**Crystals that contain fluorine and their densities**

This section reports the densities of 7 crystals that contain fluorine. The values were computed at the RPBE+D4 level using VASP 6.6.1. The mean atomic mass is not a calculated result. It follows directly from the chemical formula.

| crystal | structure | mean atomic mass (u) | density (g/cm³) |
|---|---|---|---|
| ScF3 | ReO3 type | 25 | 2.50 |
| LiF | CsCl type | 13 | 2.56 |
| NaF | rock salt | 21 | 2.57 |
| KFeF3 | cubic perovskite | 30 | 3.41 |
| TaF3 | ReO3 type | 59 | 5.57 |
| CdF2 | fluorite | 50 | 6.02 |
| PbF2 | fluorite | 82 | 7.46 |

Where the density is higher, the mean atomic mass is mostly higher too. The tendency does not hold for LiF and ScF3. Of the two, LiF has the higher density, at 2.56 g/cm³ compared with 2.50 g/cm³. Its mean atomic mass, however, is lower: 13 u compared with 25 u.